### Worked example: ionisation energy and mean nearest-neighbour distance of single layers

We start from 9 single layers. For each of them the table gives the ionisation energy and mean nearest-neighbour distance, calculated at the revPBE level with GPAW 26.7.0.

| crystal | ionisation energy (eV) | mean nearest-neighbour distance (Å) |
|---|---|---|
| SnTe | 4.155 | 2.94 |
| PtTe2 | 4.717 | 2.71 |
| WSe2 | 5.009 | 2.56 |
| NbBiSe2S2 | 5.684 | 2.53 |
| WSeS | 5.271 | 2.47 |
| TiS2 | 5.786 | 2.44 |
| ZnAl2S4 | 5.125 | 2.29 |
| P | 5.034 | 2.23 |
| WO2 | 6.247 | 2.06 |

- No crystal in the table exceeds WO2 in ionisation energy (6.247 eV), and none falls below SnTe (4.155 eV).
- Compare the ionisation energy with the mean nearest-neighbour distance: where the first is higher, the second is usually smaller.
- A counterexample is found in NbBiSe2S2 and P: 5.684 eV against 5.034 eV in ionisation energy, so NbBiSe2S2 has the higher ionisation energy, but 2.53 Å against 2.23 Å in mean nearest-neighbour distance, so its mean nearest-neighbour distance is larger.